## Calculated density of states near the Fermi level, change in volume per atom and distance to the site's neighbours of platinum-doped crystals

This table lists the density of states near the Fermi level, change in volume per atom and distance to the site's neighbours of 10 platinum-doped crystals. All values were calculated with PBE in the unnamed code.

| crystal | crystal structure | defect | DOS within 0.4 eV of the Fermi level (states/eV per atom) | change in volume (%) | mean distance to neighbours (Å) |
|---|---|---|---|---|---|
| Co2NiSi6 | I4/mmm | Pt-doped, cell of 36 atoms | 0.25 | 1.84 | 2.469 |
| Fe | bcc | Pt-doped, cell of 32 atoms | 0.91 | 2.61 | 2.533 |
| MnFe2Ni9 | Cmmm | Pt-doped, cell of 24 atoms | 0.81 | 2.17 | 2.578 |
| LaNi2 | cubic Laves | Pt-doped, cell of 24 atoms | 0.70 | 1.50 | 2.669 |
| CaRh2 | cubic Laves | Pt-doped, cell of 24 atoms | 0.98 | 0.32 | 2.701 |
| In3Ag5 | P-3m1 | Pt-doped, cell of 32 atoms | 0.33 | -0.55 | 2.974 |
| CoNiSi3Ge | R3m | Pt-doped, cell of 24 atoms | 0.24 | 2.81 | 2.490 |
| FeNi3 | I4/mmm | Pt-doped, cell of 32 atoms | 1.03 | 1.32 | 2.560 |
| HfFe2 | cubic Laves | Pt-doped, cell of 24 atoms | 0.84 | 1.67 | 2.566 |
| Al3FeCo4 | Im-3m | Pt-doped, cell of 32 atoms | 0.54 | 1.46 | 2.549 |

The distance to the site's neighbours and the change in volume per atom mostly move in opposite directions: a larger distance to the site's neighbours usually comes with a smaller change in volume per atom. Pt-doped MnFe2Ni9 and Pt-doped Al3FeCo4 are an example where the tendency fails: the distance to the site's neighbours of Pt-doped MnFe2Ni9 is larger (2.578 Å against 2.549 Å), and still its change in volume per atom, 2.17 %, is larger than the 1.46 % found for Pt-doped Al3FeCo4. The 3 crystals that contain cobalt have a mean distance to the site's neighbours of 2.503 Å. The others have a mean of 2.654 Å.